# Lattice parameter c and volume per atom for a set of crystals of space group Pbcm that contain oxygen

I ran PBE+U calculations in VASP 6.6.1 for 15 crystals of space group Pbcm that contain oxygen, and the table below gives the lattice parameter c and volume per atom that came out of them.

| crystal | c (Å) | volume per atom (Å³) |
|---|---|---|
| CsVO3 | 5.879 | 20.9 |
| VTlO3 | 5.833 | 18.1 |
| RbVO3 | 5.818 | 18.6 |
| KVO3 | 5.782 | 17.0 |
| GdZrAgO4 | 5.642 | 15.5 |
| RbLaCrO4 | 5.563 | 14.8 |
| KLaVO4 | 5.546 | 14.4 |
| RbTbVO4 | 5.545 | 14.5 |
| KNdVO4 | 5.510 | 14.2 |
| LuMnAgO4 | 5.410 | 13.0 |
| NaLuVO4 | 5.353 | 12.2 |
| NaGdTiO4 | 5.306 | 13.0 |
| NaYCrO4 | 5.281 | 12.3 |
| NaYMnO4 | 5.235 | 12.2 |
| YMnAgO4 | 5.230 | 12.6 |

The lattice parameter c and the volume per atom broadly go together here, so that a larger lattice parameter c usually comes with a larger volume per atom. NaLuVO4 and YMnAgO4 go against the trend. With a lattice parameter c of 5.353 Å, NaLuVO4 lies above YMnAgO4 at 5.230 Å, while its volume per atom is smaller, at 12.2 Å³ against 12.6 Å³. These calculations do not settle whether each of these crystals can be made, and some of them exist only on paper.